### The mean nearest-neighbour distance and effective electron mass of crystals of space group Cm

The table below lists the mean nearest-neighbour distance and effective electron mass of 14 crystals of space group Cm, all calculated with PW91 in SIESTA 5.4.2. These results do not tell us which of the crystals can be made. Some of them have only ever existed on paper.

| crystal | mean nearest-neighbour distance (Å) | electron mass (mₑ) |
|---|---|---|
| LuScTa2O8 | 1.9599 | 1.0 |
| BaPbSO5 | 1.8357 | 0.8 |
| ScIn3O6 | 2.1029 | 0.2 |
| Cd4Te3Se | 2.7791 | 0.1 |
| Ba3PbS2O10 | 1.8396 | 1.3 |
| MgZn3Cd2O6 | 2.0286 | 0.1 |
| Mg6ZnCdO8 | 2.0123 | 0.3 |
| AlInO3 | 1.9229 | 0.2 |
| BaPb3S2O10 | 1.8340 | 0.8 |
| ScAlIn2O6 | 2.0053 | 0.3 |
| Ga2InN3 | 2.0102 | 0.1 |
| Al4Ga2As5P | 2.4586 | 0.2 |
| MgZn3O4 | 1.9947 | 0.2 |
| Al2In2AsP3 | 2.4680 | 0.1 |

Next, compare mean nearest-neighbour distance and effective electron mass. In this table, a larger mean nearest-neighbour distance usually goes along with a smaller effective electron mass. Exceptions do occur, such as Al4Ga2As5P compared with Ga2InN3. With 2.4586 Å against 2.0102 Å, Al4Ga2As5P has the larger mean nearest-neighbour distance, but its effective electron mass (0.2 mₑ) is larger than that of Ga2InN3 (0.1 mₑ). Compare Ba3PbS2O10 and BaPb3S2O10: their mean nearest-neighbour distance is nearly the same (1.8396 Å and 1.8340 Å), but their effective electron mass differs clearly (1.3 mₑ and 0.8 mₑ). The largest mean nearest-neighbour distance belongs to Cd4Te3Se, at 2.7791 Å. At the other end sits BaPb3S2O10, whose mean nearest-neighbour distance of 1.8340 Å is the smallest in the table.